Point defects in crystals that contain oxygen: gap between filled and empty levels and maximum shift of a host atom

The gap between filled and empty levels and maximum shift of a host atom in this table came from PBEsol calculations run in the unnamed code, one for each of the 15 point defects in crystals that contain oxygen.

```
crystal	crystal structure	defect	gap between filled and empty levels (eV)	max. shift of a host atom (Å)
Ba2ZrSnO6	P4/mmm	Sn interstitial, cell of 31 atoms	0.215	0.792
Al3GaO6	Cm	O vacancy (site 2 of 6), cell of 29 atoms	3.015	0.171
CeSO	P3m1	Ce vacancy (4-fold site), cell of 35 atoms	0.353	2.183
AlIn2Cu3O6	C2/m	In vacancy, cell of 35 atoms	0.000	0.261
InGaZnO4	R3m	F interstitial, cell of 29 atoms	0.000	0.217
Na3LiAl4O8	C2	Na vacancy (site 2 of 2), cell of 31 atoms	0.000	0.251
NaCoO2	R-3m	O interstitial, cell of 29 atoms	0.849	0.530
ZrTiO4	Pmma	Ti vacancy, cell of 47 atoms	0.000	0.491
AlGa3O6	R3	Ga vacancy (site 2 of 3), cell of 39 atoms	0.000	0.284
Cd6SnO8	Fm-3m	H interstitial, cell of 31 atoms	0.000	0.539
Y2TaNbO8	C2	Nb-on-Y antisite (site 1 of 2), cell of 24 atoms	0.000	0.138
La3YO6	P3m1	O vacancy (site 5 of 6), cell of 39 atoms	0.688	0.091
AlGa2InO6	Cm	Ga vacancy (6-fold site), cell of 29 atoms	0.031	0.653
HfVO4	P2_1	O vacancy (site 1 of 4), cell of 23 atoms	0.000	0.262
GaInO3	R32	Ga-on-In antisite, cell of 40 atoms	1.562	0.172
```

The largest maximum shift of a host atom in the table belonged to the Ce vacancy in CeSO (2.183 Å), and the smallest maximum shift of a host atom belonged to the O vacancy in La3YO6 (0.091 Å). Put side by side, gap between filled and empty levels and maximum shift of a host atom showed no clear relation for these crystals.